## Results for crystals that contain zinc: volume per atom, shear modulus and transverse speed of sound

This table gives the volume per atom, shear modulus and transverse speed of sound of 16 crystals that contain zinc as calculated with LDA in SIESTA.

| crystal | volume per atom (Å³) | shear modulus (GPa) | transverse speed of sound (km/s) |
|---|---|---|---|
| MgZn2SeS2 (I-4m2) | 20.727 | 24.1 | 2.460 |
| ZnCdHgSe3 (P3m1) | 25.376 | 13.6 | 1.426 |
| Zn2TeSe (R3m) | 24.974 | 24.3 | 2.083 |
| ZnGeSe (P3m1) | 19.080 | 36.0 | 2.391 |
| ZnGaAu (half-Heusler) | 17.829 | 10.6 | 1.014 |
| ZnSnAs2 (P-4m2) | 24.890 | 32.1 | 2.401 |
| ZnCdHgS3 (P3m1) | 22.066 | 15.8 | 1.628 |
| TaZn3 (Cu3Au type) | 13.752 | 101.9 | 2.992 |
| ZnTlF3 (cubic perovskite) | 13.243 | 37.5 | 2.139 |
| Zn3CdO4 (Pm-3m) | 10.297 | 76.0 | 3.182 |
| ZnNiPt2 (C2/m) | 13.174 | 91.1 | 2.371 |
| ZnCd3S4 (P-43m) | 22.288 | 21.1 | 2.085 |
| ZnCd2Hg2Se5 (Imm2) | 26.689 | 13.8 | 1.431 |
| ZnCuS2 (P-4m2) | 17.769 | 23.3 | 2.274 |
| ZnCdHgTe3 (P3m1) | 30.720 | 17.2 | 1.585 |
| ZnCdO2 (P4/mmm) | 11.149 | 68.3 | 2.958 |

The transverse speed of sound spans from 1.014 km/s for ZnGaAu to 3.182 km/s for Zn3CdO4. The transverse speed of sound and the shear modulus move mostly in the same direction: a higher transverse speed of sound usually goes with a higher shear modulus. MgZn2SeS2 and ZnTlF3 go against this tendency: MgZn2SeS2 has the higher transverse speed of sound (2.460 km/s against 2.139 km/s), yet its shear modulus is lower, 24.1 GPa against 37.5 GPa. Another case of this kind involves ZnSnAs2 and ZnNiPt2. Although ZnSnAs2 has the higher transverse speed of sound of the two, 2.401 km/s compared with 2.371 km/s, its shear modulus of 32.1 GPa is lower than the value of 91.1 GPa found for ZnNiPt2.